## Density of states near the Fermi level and work function of films with (010) faces

For 9 films with (010) faces the table gives density of states near the Fermi level and work function, each value calculated at the r2SCAN level with VASP. The crystal structures were relaxed beforehand with PBE, and these calculations start from those structures.

| crystal | crystal structure | film | DOS within 0.2 eV of the Fermi level (states/eV per atom) | work function (eV) |
|---|---|---|---|---|
| ZrHfH4(010) | C2/m | 5.3 Å | 0.31 | 2.6 |
| SrPb(010) | Cmcm | 18.6 Å | 0.38 | 2.2 |
| TiGe2(010) | Fddd | 13.0 Å | 0.43 | 4.6 |
| ZrHf4N5(010) | Immm | 4.5 Å | 0.43 | 2.8 |
| NiSb2(010) | Pnnm | 15.9 Å | 0.46 | 4.6 |
| MgAl2(010) | Cmmm | 12.6 Å | 0.47 | 3.9 |
| ZrSn2(010) | Fddd | 7.3 Å | 0.47 | 4.4 |
| MoGe2(010) | Pnma | 5.2 Å | 0.49 | 4.7 |
| Ni2Ge(010) | Pnma | 7.7 Å | 0.63 | 4.9 |

The density of states near the Fermi level and the work function go the same way on the whole, in that the higher the one, the larger the other, as a rule rather than without fail. Compare MgAl2(010) with TiGe2(010). The density of states near the Fermi level is higher for MgAl2(010) (0.47 states/eV per atom against 0.43 states/eV per atom), but the work function of MgAl2(010) is smaller (3.9 eV against 4.6 eV).